Computed extinction coefficient at 589 nm and formation energy of crystals that contain germanium

The table below lists 15 crystals that contain germanium together with their extinction coefficient at 589 nm and formation energy, all of which were calculated with r2SCAN in VASP.

<table>
<tr><th>crystal</th><th>extinction coefficient at 589 nm</th><th>formation energy (eV/atom)</th></tr>
<tr><td>Zn2GeO4 (I-42d)</td><td>0.000</td><td>-1.762</td></tr>
<tr><td>MgGeP2 (I-42d)</td><td>0.001</td><td>-0.400</td></tr>
<tr><td>NiGe (Pnma)</td><td>3.311</td><td>-0.278</td></tr>
<tr><td>GeSnO3 (cubic perovskite)</td><td>0.000</td><td>-1.100</td></tr>
<tr><td>MgBe3Ge4P8 (C2)</td><td>0.059</td><td>-0.314</td></tr>
<tr><td>Mo3Si4Ge2 (C2)</td><td>2.665</td><td>-0.280</td></tr>
<tr><td>CuGeP2 (I-42d)</td><td>0.651</td><td>-0.079</td></tr>
<tr><td>NiIrGe2 (Pmc2_1)</td><td>2.758</td><td>-0.327</td></tr>
<tr><td>MoGe2 (P6_222)</td><td>2.792</td><td>-0.057</td></tr>
<tr><td>Mo3SiGe5 (C2)</td><td>2.637</td><td>-0.104</td></tr>
<tr><td>Sr2SiGeO6 (P4/mmm)</td><td>0.000</td><td>-2.750</td></tr>
<tr><td>GeSnP2 (I-42d)</td><td>2.778</td><td>0.184</td></tr>
<tr><td>Cu2HgGeTe4 (I-42m)</td><td>1.273</td><td>-0.153</td></tr>
<tr><td>Sr2SiGeO6 (Pmma)</td><td>0.001</td><td>-2.746</td></tr>
<tr><td>Fe4Co2SiGe (Pmn2_1)</td><td>3.897</td><td>-0.221</td></tr>
</table>

If we order the crystals by formation energy, we see that those with a higher formation energy mostly also have a higher extinction coefficient at 589 nm, though not in every case. A counterexample is provided by CuGeP2, whose formation energy of -0.079 eV/atom is higher than the -0.278 eV/atom of NiGe, while its extinction coefficient at 589 nm (0.651) is nevertheless lower than the 3.311 of NiGe. Grouping the table in two, the 4 crystals that contain oxygen reach a mean extinction coefficient at 589 nm of 0.000, and the other crystals one of 2.075.